Computed band gaps for a set of crystals of space group R-3 that contain fluorine

We compute the band gaps of 11 crystals of space group R-3 that contain fluorine with G0W0@PBE, using VASP, and collect the results in the table below. All calculations use structures that we first relax with PBEsol. The mean atomic mass column reflects the composition only and is not a result of the calculations.

| crystal | mean atomic mass (u) | band gap (eV) |
|---|---|---|
| ZnPtF6 | 47 | 5.1 |
| LiAuF6 | 40 | 5.5 |
| AlGaF6 | 26 | 10.7 |
| CsSbF6 | 46 | 9.6 |
| NaPF6 | 21 | 12.5 |
| LiNbF6 | 27 | 9.6 |
| CsBrF6 | 41 | 7.0 |
| NaAsF6 | 26 | 10.5 |
| LiBiF6 | 41 | 6.2 |
| LiPF6 | 19 | 13.0 |
| CsNbF6 | 42 | 9.6 |

The table spans band gap values between 5.1 eV, for ZnPtF6, and 13.0 eV, for LiPF6. The mean atomic mass and the band gap run in opposite directions: where the mean atomic mass is higher, the band gap is usually smaller. The trend does not hold for CsSbF6 and LiAuF6. Although the mean atomic mass of CsSbF6 is higher (46 u against 40 u), its band gap is larger (9.6 eV against 5.5 eV).